The following values of minimum optical phonon frequency, formation energy and maximum zone-centre phonon frequency without LO shift were obtained from PBE calculations in Quantum ESPRESSO for 8 crystals of two elements.

| crystal | min. optical phonon at Γ (cm⁻¹) | formation energy (eV/atom) | max. phonon at Γ, no LO shift (cm⁻¹) |
|---|---|---|---|
| InAg3 (Cu3Au type) | 85.74 | -0.04 | 141.2 |
| NiW3 (Fm-3m) | 102.63 | 0.26 | 186.8 |
| Mg2Pb (antifluorite) | 164.23 | -0.06 | 193.7 |
| ZnSe (wurtzite) | 51.88 | -0.70 | 203.8 |
| LaCl3 (P6_3/m) | 76.64 | -2.47 | 239.6 |
| Si3Sn (R3m) | 77.48 | 0.14 | 457.6 |
| Ta2S5 (C2/m) | -79.48 | -0.70 | 490.4 |
| BeF2 (rutile) | -261.62 | -2.95 | 722.8 |

The highest formation energy in the table belongs to NiW3, at 0.26 eV/atom, and the lowest to BeF2, at -2.95 eV/atom. In most cases, the crystals with a higher minimum optical phonon frequency are also those with a higher formation energy. An exception is found in Mg2Pb and Si3Sn: although the minimum optical phonon frequency of Mg2Pb is higher (164.23 cm⁻¹ against 77.48 cm⁻¹), its formation energy is lower than that of Si3Sn (-0.06 eV/atom against 0.14 eV/atom). For LaCl3 and Si3Sn, the minimum optical phonon frequency is nearly equal (76.64 cm⁻¹ and 77.48 cm⁻¹), while the formation energy differs markedly (-2.47 eV/atom and 0.14 eV/atom). Negative values in the phonon table are to be read as imaginary frequencies. Where one occurs, the structure in this form is not stable.